## Minimum direct gaps of crystals of space group P1

We calculated minimum direct gaps for 17 crystals of space group P1 with PBEsol, using GPAW 26.7.0, and put the results in the table below. The mean atomic mass follows directly from the chemical formula, so no calculation was needed for it.

| crystal | minimum direct gap (eV) | mean atomic mass (u) |
|---|---|---|
| Si2As3PO14 | 2.749 | 27 |
| Ti2SiGeN4O2 | 2.568 | 28 |
| ZrTi3O8 | 2.594 | 30 |
| Si2GeSnO8 | 3.181 | 31 |
| Mg2AsP7 | 0.459 | 34 |
| Cs4H4Se3SO16 | 3.809 | 38 |
| SiGeSn2O8 | 2.630 | 39 |
| SiGeSeS3 | 2.098 | 46 |
| Si10Ge5Sn | 0.423 | 48 |
| ZrHf2TiO8 | 2.973 | 52 |
| Si10Ge5Pb | 0.296 | 53 |
| GeSeS | 1.853 | 61 |
| Ge6TeSe3S2 | 0.185 | 72 |
| Hf2Sn2SeS7 | 0.316 | 75 |
| Si3Ge5SnPb | 0.261 | 77 |
| Te2Se7 | 0.197 | 90 |
| Pt8SeS7 | 0.278 | 117 |

The largest minimum direct gap in the table belongs to Cs4H4Se3SO16, at 3.809 eV, and the smallest to Ge6TeSe3S2, at 0.185 eV. Crystals with a larger minimum direct gap mostly have a lower mean atomic mass.

ZrHf2TiO8 and Mg2AsP7 don't follow the trend. The minimum direct gap of ZrHf2TiO8 is 2.973 eV, that of Mg2AsP7 0.459 eV, yet ZrHf2TiO8 has the higher mean atomic mass: 52 u against 34 u. If you split off the 7 crystals that contain oxygen, their average minimum direct gap is 2.929 eV, compared with 0.637 eV for the others.

One caveat: whether all of these crystals can be made is not something this kind of calculation shows, and some exist only on paper.